## Crystals that contain tin: calculated shear modulus, density and bulk modulus

This table summarises the shear modulus, density and bulk modulus of 11 crystals that contain tin. Each value comes from a PBE calculation run in the unnamed code.

| crystal | shear modulus (GPa) | density (g/cm³) | bulk modulus (GPa) |
|---|---|---|---|
| KLaZrSnO6 (I4/mmm) | 82.91 | 5.7 | 151 |
| SiSnC2 (P6_3mc) | 113.79 | 5.3 | 158 |
| Ni2Ru2Si2GeSn (Pm) | 75.96 | 8.0 | 156 |
| GeSn14C (F-43m) | 18.32 | 5.5 | 40 |
| Ti3SnO8 (C222) | 48.22 | 4.4 | 171 |
| Si5Sn2Pb (Cm) | 34.58 | 4.6 | 57 |
| Sn4Te2SeS (P2/m) | 27.77 | 5.9 | 45 |
| Mg2InSn (Cmmm) | 13.23 | 4.9 | 43 |
| Ni2AuSn (P4_2/mmc) | 28.51 | 12.0 | 143 |
| Ge5Sn3 (P-43m) | 30.61 | 5.2 | 48 |
| Zr2PtSnS8 (C2/c) | 20.55 | 4.5 | 34 |

The density ranges from 4.4 g/cm³ for Ti3SnO8 to 12.0 g/cm³ for Ni2AuSn. Sorting by density does not bring the shear modulus into any recognisable order. For SiSnC2, the density is 5.3 g/cm³ and the shear modulus 113.79 GPa. For Ge5Sn3, the figures are 5.2 g/cm³ and 30.61 GPa, so a similar density comes with a clearly different shear modulus.